## Crystals that contain copper: maximum atomic spin moments

We calculated the maximum atomic spin moments for 8 crystals that contain copper using HSE06 in the unnamed code, and the results are gathered in the table. The crystal structures were relaxed beforehand with PBE, a different method from the one used for the values here. Unlike the other columns, the mean atomic mass comes from the formula alone and needs no calculation.

\begin{tabular}{lrr}
\hline
crystal & max. spin moment of an atom (μB) & mean atomic mass (u) \\
\hline
MgCuO3 (R-3) & 0.74 & 27.17 \\
MgCuO2 (Pmn2\_1) & 0.77 & 29.96 \\
CuCrO2 (C2/m) & 2.48 & 36.88 \\
CrCuS2 (P-3m1) & 2.87 & 44.92 \\
FeCuSn2O6 (R3) & 4.05 & 45.28 \\
Hf2FeCuO6 (R3) & 4.08 & 57.24 \\
Nd2CuO4 (I4/mmm) & 2.84 & 59.43 \\
NdCuO2 (I4\_1/amd) & 2.88 & 59.95 \\
\hline
\end{tabular}

As a rough rule in this set, the higher the mean atomic mass, the larger the maximum atomic spin moment, with some pairs breaking the pattern. Compare Nd2CuO4 with FeCuSn2O6. The mean atomic mass is 59.43 u for Nd2CuO4 and 45.28 u for FeCuSn2O6, so Nd2CuO4 has the higher mean atomic mass. Even so, its maximum atomic spin moment is smaller: 2.84 μB against 4.05 μB. There is also an exception in NdCuO2 relative to Hf2FeCuO6. Its mean atomic mass of 59.95 u is higher than the 57.24 u of Hf2FeCuO6, but its maximum atomic spin moment of 2.88 μB is smaller than Hf2FeCuO6's 4.08 μB. The maximum atomic spin moment spans a range from 0.74 μB for MgCuO3 up to 4.08 μB for Hf2FeCuO6, which mark the smallest and largest values in the set.